Calculated substitution energy and distance to the site's neighbours of point defects in crystals that contain arsenic

Listed below are the substitution energy and distance to the site's neighbours of 7 point defects in crystals that contain arsenic, each computed at the PET-OMAD-S level with UPET 0.3.1.

<table>
<tr><th>crystal</th><th>crystal structure</th><th>defect</th><th>substitution energy (eV)</th><th>mean distance to neighbours (Å)</th></tr>
<tr><td>Al4AsP3</td><td>Amm2</td><td>Pb-doped, cell of 32 atoms</td><td>1.98</td><td>2.6312</td></tr>
<tr><td>CdGeAs2</td><td>I-42d</td><td>Sn-doped, cell of 32 atoms</td><td>-0.06</td><td>2.6042</td></tr>
<tr><td>Y4ScAs5</td><td>I4/m</td><td>Hf-doped, cell of 40 atoms</td><td>0.52</td><td>2.7617</td></tr>
<tr><td>Al4Ga4Sb5As3</td><td>Cm</td><td>Sn-doped, cell of 32 atoms</td><td>0.49</td><td>2.7495</td></tr>
<tr><td>WAsBr</td><td>–</td><td>P-doped, sheet, cell of 36 atoms</td><td>-0.29</td><td>2.4212</td></tr>
<tr><td>Ga3SbAs2</td><td>P3m1</td><td>Sn-doped, cell of 24 atoms</td><td>0.68</td><td>2.5812</td></tr>
<tr><td>Al7As5P2</td><td>R3m</td><td>Mg-doped, cell of 42 atoms</td><td>0.58</td><td>2.5406</td></tr>
</table>

The largest distance to the site's neighbours in the set belonged to Hf-doped Y4ScAs5, at 2.7617 Å, while P-doped WAsBr had the smallest distance to the site's neighbours, at 2.4212 Å. The substitution energy and the distance to the site's neighbours did not show any consistent trend with respect to each other in this set.

The defects were treated as neutral. Their energies were taken relative to the pure elements as the reservoir for added or removed atoms.